**Crystals that contain tungsten and their density of states near the Fermi level and formation energy**

Using Quantum ESPRESSO 7.5 at the PBEsol level, we obtain the density of states near the Fermi level and formation energy for 7 crystals that contain tungsten. The table below summarizes them. The mean atomic mass does not come from the calculations. It follows directly from the formula.

```
crystal     structure  DOS within 0.2 eV of the Fermi level (states/eV per atom)  formation energy (eV/atom)  mean atomic mass (u)
Zr2W             Cmmm                                                      1.326                       0.147                 122.1
WN        zinc blende                                                      0.919                       0.067                  98.9
PtIrW6         P4/mmm                                                      0.841                       0.015                 186.3
W2SiC            R-3m                                                      0.617                       0.044                 101.9
WSi              Cmmm                                                      0.565                       0.119                 106.0
Zr2HfWC4           Cm                                                      0.296                      −0.737                  74.1
HfWN2           P-3m1                                                      0.220                      −0.971                  97.6
```

Among these crystals, Zr2W has the highest formation energy, 0.147 eV/atom, and HfWN2 the lowest, −0.971 eV/atom. Crystals with a higher formation energy mostly have a higher density of states near the Fermi level as well. WSi and PtIrW6 depart from the trend. With a formation energy of 0.119 eV/atom, WSi exceeds PtIrW6 (0.015 eV/atom), yet the density of states near the Fermi level of WSi, 0.565 states/eV per atom, is lower than that of PtIrW6, 0.841 states/eV per atom.